**Calculated minimum direct gaps of crystals that contain silicon**

The table collects the calculated minimum direct gaps of 11 crystals that contain silicon, obtained with optB86b-vdW as implemented in VASP 6.6.1. The geometries used here had been obtained beforehand by relaxation with PBEsol. It should be kept in mind that the mean atomic mass follows from the formula and is not a calculated result.

```
crystal         mean atomic mass (u)  minimum direct gap (eV)
SiC (wurtzite)                  20.0                    4.002
RuSi (P2_13)                    64.6                    0.324
SiGe7 (C2/m)                    67.1                    0.182
HfSi3O8 (R3m)                   32.6                    4.273
Si2Ge (Cm)                      42.9                    0.602
SiGe (Pm)                       50.4                    0.472
Si5Ge3 (P-43m)                  44.8                    0.507
SiC (P6_3mc)                    20.0                    3.379
FeSi (P2_13)                    42.0                    0.169
OsSi (P2_13)                   109.2                    0.568
HfSi4GeN8 (Pm)                  34.0                    2.913
```

Across the table, a higher mean atomic mass mostly coincides with a smaller minimum direct gap. One deviation is seen for OsSi compared with FeSi: the mean atomic mass is higher for OsSi (109.2 u) than for FeSi (42.0 u), whereas the minimum direct gap of OsSi (0.568 eV) is larger than that of FeSi (0.169 eV). The minimum direct gap is largest for HfSi3O8 (4.273 eV) and smallest for FeSi (0.169 eV).